**Calculated density and mean nearest-neighbour distance of crystals that contain hafnium**

For 9 crystals that contain hafnium, the table lists density and mean nearest-neighbour distance as calculated at the PET-OMat-S level in UPET. The mean atomic mass is not a calculated result but follows directly from the formula.

| crystal | density (g/cm³) | mean nearest-neighbour distance (Å) | mean atomic mass (u) |
|---|---|---|---|
| Hf4Si3Ge (P2/m) | 9.98 | 2.7036 | 108.9 |
| HfSi (zinc blende) | 6.18 | 2.6220 | 103.3 |
| HfGaCo (P-62m) | 11.14 | 2.5692 | 102.4 |
| Hf2Ga6C (Fm-3m) | 8.77 | 2.3496 | 87.5 |
| HfMo2CN2 (I4/mmm) | 10.45 | 2.1394 | 68.4 |
| Zr3Hf3Al6C10 (P3m1) | 6.79 | 2.1431 | 49.6 |
| HfTi3C2N2 (Pmm2) | 7.37 | 2.1593 | 46.8 |
| HfTi2GeO8 (P422) | 6.49 | 1.9324 | 39.6 |
| HfTi2VO8 (Cmm2) | 5.64 | 1.9613 | 37.8 |

Where the mean nearest-neighbour distance is larger, the mean atomic mass tends to be higher too. HfTi3C2N2 and HfMo2CN2 go against this: HfTi3C2N2 has the larger mean nearest-neighbour distance of the two (2.1593 Å against 2.1394 Å), yet its mean atomic mass is lower (46.8 u against 68.4 u). The mean nearest-neighbour distance ranges from 1.9324 Å for HfTi2GeO8 to 2.7036 Å for Hf4Si3Ge.